## A table of work function and net spin moment per atom for films that contain chromium

For 9 films that contain chromium, the work function and net spin moment per atom were computed with PBE. The program used was CP2K. The table summarises the results. The geometry of each crystal was fixed in advance by a relaxation with PBEsol.

| crystal | crystal structure | film | work function (eV) | net moment per atom (μB) |
|---|---|---|---|---|
| TaCrO4(010) | Cmmm | 13.1 Å | 5.219 | 0.500 |
| LiCrPBr(11-20) | P3m1 | 3.5 Å | 4.823 | 0.750 |
| CrCuS2(11-20) | R3m | 3.5 Å | 4.666 | 0.750 |
| CrPtSb2(10-10) | P-3m1 | 7.1 Å | 4.654 | 0.818 |
| TiCrSb2(11-20) | P-3m1 | 6.1 Å | 4.183 | 0.756 |
| CrSe(11-20) | NiAs type | 5.5 Å | 4.124 | 1.843 |
| CrSb2(001) | Pnnm | 6.3 Å | 4.121 | 1.129 |
| NaCrSe2(11-20) | R-3m | 3.7 Å | 4.079 | 0.750 |
| TiCrN2(110) | P4/mmm | 6.2 Å | 3.340 | 0.716 |

The net spin moment per atom does not follow the work function in any clear way here.